Computed mean nearest-neighbour distance and interlayer binding energy for sheets that contain sulfur

The table lists mean nearest-neighbour distance and interlayer binding energy for 6 sheets that contain sulfur, all calculated with LDA in CP2K 2026.2.

```
crystal                      form  mean nearest-neighbour distance (Å)  binding energy of the two layers (J/m²)
ZrS2       turned 180°, S over Zr                                 2.53                                     0.26
GeSb2S4       parallel, S over Sb                                 2.63                                     0.24
ScGaS3        parallel, S over Ga                                 2.32                                     0.23
GaSbSe2S  turned 180°, Se over Sb                                 2.60                                     0.21
MoS2           parallel, S over S                                 2.39                                     0.18
SnS2           parallel, S over S                                 2.55                                     0.08
```

With 2.63 Å, GeSb2S4 has the largest mean nearest-neighbour distance in the table, while ScGaS3 has the smallest, 2.32 Å. No clear link between the mean nearest-neighbour distance and the interlayer binding energy can be seen here.